## Calculated volume per atom and density of crystals of three elements

Using rev-vdW-DF2 as implemented in VASP, we computed the volume per atom and density of 7 crystals of three elements. The table below summarizes these values. The mean atomic mass listed here is fixed by the formula and is therefore not an outcome of the calculations.

\begin{tabular}{lrrrr}
\hline
crystal & structure & volume per atom (Å³) & density (g/cm³) & mean atomic mass (u) \\
\hline
BiClO & P4/nmm & 18.8 & 7.66 & 87 \\
GaAgSe2 & I-42d & 25.2 & 5.52 & 84 \\
KNbO3 & cubic perovskite & 12.8 & 4.66 & 36 \\
FeH2O2 & P-3m1 & 8.0 & 3.72 & 18 \\
TiNCl & Pmmn & 16.7 & 3.23 & 32 \\
LiHF2 & R-3m & 8.5 & 2.25 & 11 \\
CSO & R3m & 20.4 & 1.63 & 20 \\
\hline
\end{tabular}

The mean atomic mass and the density largely move together, so a higher mean atomic mass mostly comes with a higher density. An exception is TiNCl: its mean atomic mass is higher than that of FeH2O2 (32 u against 18 u), yet its density is lower (3.23 g/cm³ against 3.72 g/cm³).

Although the atoms of TiNCl are heavier, it is the less dense of the two, because they take up more room, with a volume per atom of 16.7 Å³ against 8.0 Å³ for FeH2O2. The values of the density span from 1.63 g/cm³, found for CSO, to 7.66 g/cm³, found for BiClO.